Table of density of states near the Fermi level and maximum atomic spin moment: films that contain oxygen

Logged here are 6 films that contain oxygen with their density of states near the Fermi level and maximum atomic spin moment, computed at the LDA level using Quantum ESPRESSO. The crystal structures had been relaxed beforehand with PBE.

```
crystal        crystal structure                     film  DOS within 0.2 eV of the Fermi level (states/eV per atom)  max. spin moment of an atom (μB)
VO2(100)                       –    9 Å, O at the surface                                                       0.53                             0.949
V2SO3(100)                     –    9 Å, S at the surface                                                       0.51                             0.965
TiRuO4(010)                 Cmmm                   13.3 Å                                                       0.64                             0.405
Mn3Cu2O5(001)                  –  11 Å, Cu at the surface                                                       0.44                             3.557
V2SeO3(100)                    –   9 Å, Se at the surface                                                       0.50                             0.999
MnO(001)                       –  11 Å, Mn at the surface                                                       0.47                             4.014
```

The highest density of states near the Fermi level in the table belongs to TiRuO4(010) (0.64 states/eV per atom), and the lowest to Mn3Cu2O5(001) (0.44 states/eV per atom). Density of states near the Fermi level and maximum atomic spin moment broadly run against each other here: a higher density of states near the Fermi level usually comes with a smaller maximum atomic spin moment. It does not hold for MnO(001) against Mn3Cu2O5(001): density of states near the Fermi level 0.47 states/eV per atom against 0.44 states/eV per atom, but maximum atomic spin moment 4.014 μB against 3.557 μB, so the maximum atomic spin moment of MnO(001) is larger.